Change in volume per atom and distance to the site's neighbours of titanium-doped crystals, calculated values

I calculated the change in volume per atom and distance to the site's neighbours of 8 titanium-doped crystals with rigid-ion Morse in LAMMPS. The results are in the table.

<table>
<tr><th>crystal</th><th>crystal structure</th><th>defect</th><th>change in volume (%)</th><th>mean distance to neighbours (Å)</th></tr>
<tr><td>GeO2</td><td>P4_2/mnm</td><td>Ti-doped, cell of 24 atoms</td><td>1.4</td><td>1.94</td></tr>
<tr><td>ZrSn3O8</td><td>Immm</td><td>Ti-doped, cell of 24 atoms</td><td>−1.6</td><td>2.00</td></tr>
<tr><td>ZrO2</td><td>I4_1/amd</td><td>Ti-doped, cell of 30 atoms</td><td>−2.0</td><td>2.00</td></tr>
<tr><td>Mg2SiSnO6</td><td>R3</td><td>Ti-doped, cell of 40 atoms</td><td>−0.9</td><td>1.95</td></tr>
<tr><td>GeSn3O8</td><td>P2</td><td>Ti-doped, cell of 24 atoms</td><td>−1.7</td><td>1.97</td></tr>
<tr><td>SnO2</td><td>P4_2/mnm</td><td>Ti-doped, cell of 24 atoms</td><td>−1.6</td><td>1.99</td></tr>
<tr><td>SiGeO4</td><td>Cmmm</td><td>Ti-doped, cell of 24 atoms</td><td>1.4</td><td>1.93</td></tr>
<tr><td>ZrGeO4</td><td>I4_1/a</td><td>Ti-doped, cell of 24 atoms</td><td>1.0</td><td>1.80</td></tr>
</table>

The mean distance to the site's neighbours is 1.91 Å for the 4 crystals that contain germanium and 1.98 Å for the remainder. There is a tendency for the change in volume per atom to be smaller in crystals whose distance to the site's neighbours is larger. An exception is Ti-doped GeO2: its distance to the site's neighbours is larger than that of Ti-doped ZrGeO4 (1.94 Å against 1.80 Å), yet its change in volume per atom is larger (1.4 % against 1.0 %).